Calculations with PBEsol, run in GPAW, supplied the volume per atom and minimum direct gap of the 8 crystals of three elements collected in the table below. The mean atomic mass listed in the table is not a result of the calculations. It follows directly from the chemical formula.

| crystal | volume per atom (Å³) | mean atomic mass (u) | minimum direct gap (eV) |
|---|---|---|---|
| Cd4Se3S (P3m1) | 27.13 | 89.8 | 0.58 |
| Ag2AuCl3 (Cmcm) | 21.24 | 86.5 | 0.22 |
| TaNbN2 (Imm2) | 10.63 | 75.5 | 0.62 |
| NaBiS2 (I4_1/amd) | 22.92 | 74.0 | 0.86 |
| SrHfO3 (P4mm) | 13.97 | 62.8 | 3.95 |
| Ca2BrN (R-3m) | 19.91 | 43.5 | 2.33 |
| ZnBeS2 (R3m) | 16.72 | 34.6 | 3.19 |
| AlB5N6 (P3m1) | 6.61 | 13.8 | 4.34 |

The largest minimum direct gap in the table belongs to AlB5N6, at 4.34 eV, while Ag2AuCl3 sits at the other end with 0.22 eV. There is a general trend linking the two properties. Crystals whose mean atomic mass is higher mostly have a minimum direct gap that is smaller. Cd4Se3S and Ag2AuCl3 go against the tendency: Cd4Se3S has the higher mean atomic mass of the two (89.8 u against 86.5 u), while its minimum direct gap is larger (0.58 eV against 0.22 eV).